**Computed Fermi velocity and mean nearest-neighbour distance for a set of crystals with the antifluorite structure**

The table lists the Fermi velocity and mean nearest-neighbour distance of 19 crystals with the antifluorite structure, which I calculated with PBE in Quantum ESPRESSO 7.5.

| crystal | mean Fermi velocity (×10⁵ m/s) | mean nearest-neighbour distance (Å) |
|---|---|---|
| In2Cu | 12.4 | 2.7647 |
| Ga2Cu | 12.1 | 2.5318 |
| In2Au | 11.6 | 2.8947 |
| Al2Cu | 11.4 | 2.5018 |
| Ga2Au | 11.2 | 2.6843 |
| In2Pt | 11.0 | 2.8006 |
| Zn2Au | 11.0 | 2.6463 |
| Al2Au | 10.9 | 2.6238 |
| Al2Pd | 10.6 | 2.5735 |
| Al2Pt | 9.9 | 2.5737 |
| Ga2Pt | 9.7 | 2.6044 |
| Mg2Cd | 9.3 | 2.9198 |
| Mg2Sb | 7.5 | 3.0032 |
| Pd2Si | 7.2 | 2.4839 |
| In2Bi | 5.5 | 3.2346 |
| Al2Mo | 3.9 | 2.6360 |
| Al2W | 3.8 | 2.6432 |
| Ti2Co | 2.8 | 2.5101 |
| Fe2Ni | 2.6 | 2.3765 |

In2Bi has the largest mean nearest-neighbour distance in the table (3.2346 Å), and Fe2Ni has the smallest mean nearest-neighbour distance (2.3765 Å). In this table I see no clear relation between the mean nearest-neighbour distance and the Fermi velocity. Replacing one element by the next in its group, as in Al2Cu 2.5018 Å, Ga2Cu 2.5318 Å, In2Cu 2.7647 Å, raises the mean nearest-neighbour distance at each step.